## Crystals of space group P4mm: lattice parameter c, band gap and density

Calculated values of lattice parameter c, band gap and density for 6 crystals of space group P4mm follow. Method: HSE06, program: unnamed code.

| crystal | c (Å) | band gap (eV) | density (g/cm³) |
|---|---|---|---|
| BaTiS3 | 4.904 | 0.39 | 4.2 |
| TiPbS3 | 5.708 | 1.15 | 4.7 |
| BaTiSe3 | 5.155 | 0.00 | 5.4 |
| TiPbSe3 | 5.995 | 0.73 | 5.7 |
| BaTiO3 | 4.132 | 3.37 | 6.0 |
| PbTiO3 | 4.682 | 3.21 | 7.4 |

The density is highest for PbTiO3 at 7.4 g/cm³ and lowest for BaTiS3 at 4.2 g/cm³. The band gap and the density tend to increase together across the table. BaTiS3 and BaTiSe3 go against this: BaTiS3 has the larger band gap (0.39 eV against 0.00 eV), yet its density is lower, 4.2 g/cm³ against 5.4 g/cm³. The series BaTiO3 6.0 g/cm³, BaTiS3 4.2 g/cm³, BaTiSe3 5.4 g/cm³ shows the density going up and down along the group.